### Calculated density and mean nearest-neighbour distance for crystals of space group Pmn2_1

Calculations with PBE in VASP gave density and mean nearest-neighbour distance for 11 crystals of space group Pmn2_1, as tabulated below. Not every crystal here is known to be makeable, since calculations of this kind do not show that. Some exist only on paper.

| crystal | density (g/cm³) | mean nearest-neighbour distance (Å) |
|---|---|---|
| NbVO5 | 3.933 | 1.77 |
| CdSeO4 | 4.877 | 1.78 |
| HfPtGe2 | 11.816 | 2.64 |
| Ag2As2PBr | 5.097 | 2.48 |
| PtRuSiGe | 10.910 | 2.48 |
| MnCo2WP2 | 9.809 | 2.29 |
| CrTeC | 6.883 | 2.09 |
| NiIrGe2 | 10.948 | 2.43 |
| ZnCdSe2 | 5.238 | 2.53 |
| AuRhGe2 | 10.806 | 2.51 |
| ScAlN2 | 3.394 | 1.95 |

HfPtGe2 has the largest mean nearest-neighbour distance, 2.64 Å, and NbVO5 the smallest, 1.77 Å. The table shows a tendency for density to be higher where mean nearest-neighbour distance is larger.

Compare ZnCdSe2 and NiIrGe2: ZnCdSe2 has the larger mean nearest-neighbour distance (2.53 Å, 2.43 Å), yet its density of 5.238 g/cm³ is lower than that of NiIrGe2, 10.948 g/cm³. The mean nearest-neighbour distance of Ag2As2PBr is 2.48 Å, close to 2.51 Å for AuRhGe2. Their density values, 5.097 g/cm³ and 10.806 g/cm³, are clearly apart.